Results for crystals of four elements: maximum atomic spin moments

For 9 crystals of four elements, the maximum atomic spin moments were calculated with r2SCAN+rVV10, using the unnamed plane-wave code, and the results are collected in the table. Lattice and atomic positions were taken from an earlier relaxation carried out with PBE+D3(BJ). Unlike the other columns, the mean atomic mass needs no calculation. It is fixed by the chemical formula.

```
crystal            max. spin moment of an atom (μB)  mean atomic mass (u)
ReMo3Se3S5 (P3m1)                              0.53                 72.61
VReSeS3 (P3m1)                                 0.71                 68.72
ScVSe2S2 (P3m1)                                0.94                 52.99
VWTe2S2 (P3m1)                                 0.83                 92.35
VInSe2S2 (P3m1)                                1.02                 64.64
VMoSeS3 (P3m1)                                 0.86                 53.67
Cr2SiGeTe6 (R3)                                3.13                 97.03
VPSe2S2 (P3m1)                                 0.88                 50.66
VMoSe3S (P3m1)                                 0.97                 69.31
```

No crystal here exceeds Cr2SiGeTe6 in maximum atomic spin moment, which reaches 3.13 μB, and none falls below ReMo3Se3S5, which comes to 0.53 μB. Sorting by maximum atomic spin moment does not put the mean atomic mass values into any recognisable order.